Crystals that contain gallium: computed minimum direct gaps

For 16 crystals that contain gallium, the minimum direct gaps given here come from PBEsol calculations run in GPAW. All crystal structures are those relaxed with r2SCAN before the present runs. Mean atomic masses are taken from the formulas, not from the calculations.

```
crystal             mean atomic mass (u)  minimum direct gap (eV)
YGaO3 (Pnma)                          41                     3.90
YGaO3 (R3c)                           41                     3.86
YGaO3 (C2/m)                          41                     3.35
GaAlN2 (Pmc2_1)                       31                     3.01
GaAlN2 (P-4m2)                        31                     2.88
Ga2O3 (R-3c)                          37                     2.87
Sc3Al3Ga2N8 (Cmm2)                    29                     2.55
YAlGa2N4 (I-4)                        39                     2.50
LiGaSe2 (I-42d)                       59                     2.12
Ga3AlAs4 (P-43m)                      67                     0.79
Ga5As4P (Cm)                          68                     0.70
GaIn3P4 (Cm)                          67                     0.57
AlGaIn6Se8 (Amm2)                     89                     0.38
AlGa3Sb4 (P-43m)                      90                     0.28
GaAgTe2 (I-42d)                      108                     0.24
AlGaIn2As4 (P-42m)                    78                     0.23
```

The minimum direct gaps span 0.23 eV (AlGaIn2As4) to 3.90 eV (YGaO3 (Pnma)). In general, the mean atomic mass is lower where the minimum direct gap is larger. YGaO3 (Pnma) and Sc3Al3Ga2N8 go against this tendency: YGaO3 (Pnma) has the larger minimum direct gap (3.90 eV against 2.55 eV), yet its mean atomic mass is higher (41 u against 29 u). The mean minimum direct gap is 3.50 eV for the 4 crystals that contain oxygen and 1.35 eV for all others.